This table gives calculated maximum atomic spin moment and band gap for 16 crystals that contain oxygen. The method is r2SCAN+rVV10, and the calculations were done in the unnamed code. The structures were relaxed with a different method, PBEsol, before these calculations. The mean atomic mass is not a calculated result. It follows from the chemical formula. These results say nothing about whether each crystal can actually be made. Some are known only from calculations.

| crystal | structure | max. spin moment of an atom (μB) | band gap (eV) | mean atomic mass (u) |
|---|---|---|---|---|
| Na2Cu2TeO6 | C2/m | 0.65 | 1.6 | 36.1 |
| Sr2VGeO6 | P-3m1 | 0.79 | 0.3 | 39.5 |
| Ba3ZrOsO7 | I4mm | 0.96 | 0.0 | 67.1 |
| TiV2MoO8 | P-1 | 1.15 | 0.0 | 31.1 |
| Sr2ReGeO6 | P-3m1 | 1.44 | 0.8 | 53.0 |
| V2O3 | R-3c | 1.49 | 0.0 | 30.0 |
| VNiSbO6 | Cc | 1.58 | 1.1 | 36.4 |
| VNiAsO6 | Cc | 1.62 | 1.9 | 31.2 |
| Sr2MnGeO6 | P-3m1 | 2.49 | 2.4 | 39.9 |
| BaHfFe2O6 | P4/mmm | 2.76 | 0.0 | 52.4 |
| BiFeO3 | cubic perovskite | 3.14 | 0.0 | 62.6 |
| BiFeO3 | R3c | 3.72 | 0.0 | 62.6 |
| TiVMnFeO6 | R3 | 3.84 | 0.0 | 30.6 |
| ScFeBi2O6 | R3 | 3.86 | 1.9 | 61.5 |
| Ti2MnFeO6 | R3 | 3.97 | 0.0 | 30.3 |
| MnFeC2O6 | R-3 | 4.22 | 0.0 | 23.1 |

MnFeC2O6 has the largest maximum atomic spin moment in the table, 4.22 μB. The smallest maximum atomic spin moment belongs to Na2Cu2TeO6, at 0.65 μB. Knowing the band gap of a crystal here says little about its maximum atomic spin moment. The 7 crystals that contain iron have a mean maximum atomic spin moment of 3.64 μB. For the others, the mean is 1.35 μB.